Basal-plane Drude plasma energy and entropy at 298 K across crystals of two elements

The table lists the basal-plane Drude plasma energy and entropy at 298 K of 7 crystals of two elements, calculated with PBEsol in VASP.

```
crystal,basal-plane Drude plasma energy (eV),entropy at 298 K (J/(K·mol of atoms))
TiH2 (I4/mmm),3.1,9
TiRu (CsCl type),5.0,26
CaSi2 (I4_1/amd),4.4,27
TiAl (P-3m1),5.0,28
TaMo2 (I4/mmm),7.4,30
Mg5Cd (P-62m),6.1,34
ScTe (NiAs type),2.9,37
```

The entropy at 298 K ranges from 9 J/(K·mol of atoms) for TiH2 to 37 J/(K·mol of atoms) for ScTe. No clear trend links basal-plane Drude plasma energy and entropy at 298 K across these crystals. The entropy at 298 K averages 21 J/(K·mol of atoms) over the 3 crystals that contain titanium and 32 J/(K·mol of atoms) over all others.